Lithium-doped crystals: distance to the site's neighbours and substitution energy

For 6 lithium-doped crystals, the distance to the site's neighbours and substitution energy were calculated with PBE+D3(BJ). The calculations were run in VASP, and the results are collected in the table below.

| crystal | crystal structure | defect | mean distance to neighbours (Å) | substitution energy (eV) |
|---|---|---|---|---|
| SnO | P4/nmm | Li-doped, cell of 32 atoms | 2.018 | -1.0 |
| CuSnO2 | P4mm | Li-doped, cell of 32 atoms | 2.034 | -2.5 |
| Na2O | antifluorite | Li-doped, cell of 48 atoms | 2.252 | -0.4 |
| CdHgBr4 | P-4m2 | Li-doped, +2% biaxial strain in the (001) plane, cell of 24 atoms | 2.522 | 0.2 |
| MgCdCl4 | C2/m | Li-doped, cell of 36 atoms | 2.560 | 0.5 |
| BeI2 | Ibam | Li-doped, cell of 30 atoms | 2.655 | -0.1 |

The substitution energy ranges from -2.5 eV for Li-doped CuSnO2 to 0.5 eV for Li-doped MgCdCl4. In general, the distance to the site's neighbours rises with the substitution energy, though not in every case.

The tendency does not hold for Li-doped SnO and Li-doped CuSnO2: Li-doped SnO has the higher substitution energy, -1.0 eV against -2.5 eV, but a smaller distance to the site's neighbours, 2.018 Å against 2.034 Å. A mean substitution energy of -1.3 eV is found for the 3 crystals that contain oxygen. The rest of the table gives a mean of 0.2 eV. The defect energies are for neutral defects. They refer to atoms exchanged with the pure elements.